### Calculated density, volume per atom and formation energy of crystals of three elements

We calculated the density, volume per atom and formation energy of 15 crystals of three elements with PBEsol, using VASP 6.6.1. The values are collected below.

| crystal | structure | density (g/cm³) | volume per atom (Å³) | formation energy (eV/atom) |
|---|---|---|---|---|
| Ti3NbN4 | Cmmm | 6.3 | 9.6 | -1.774 |
| Ca4PdS6 | R-3c | 3.3 | 20.8 | -1.579 |
| Cu2SiO4 | I4_1/amd | 4.9 | 10.6 | -1.475 |
| NiHO2 | Cmcm | 4.9 | 7.7 | -0.966 |
| Lu2HfB6 | R-3m | 10.5 | 10.5 | -0.858 |
| TiNb2C3 | P-3m1 | 7.0 | 10.7 | -0.754 |
| LaCuPt4 | Cmmm | 15.5 | 17.6 | -0.684 |
| CoNi4Si10 | I4/m | 5.0 | 12.8 | -0.502 |
| LaRhPb3 | I4mm | 10.7 | 26.9 | -0.344 |
| CuPdSn2 | R3 | 8.9 | 19.1 | -0.310 |
| FeNi2Se4 | spinel | 7.0 | 16.7 | -0.303 |
| AlFe2Mo | I4/mmm | 8.0 | 12.2 | -0.237 |
| In4Sb3As | P3m1 | 5.7 | 33.0 | -0.080 |
| MnCrTe2 | P-3m1 | 7.2 | 21.0 | 0.009 |
| Mn2HgTe3 | I-4m2 | 6.1 | 31.6 | 0.037 |

There is a general tendency for the volume per atom to be larger in crystals where the formation energy is higher. An exception appears with AlFe2Mo, whose formation energy of -0.237 eV/atom exceeds that of Ca4PdS6 (-1.579 eV/atom). Its volume per atom, 12.2 Å³, is nevertheless smaller than that of Ca4PdS6, 20.8 Å³.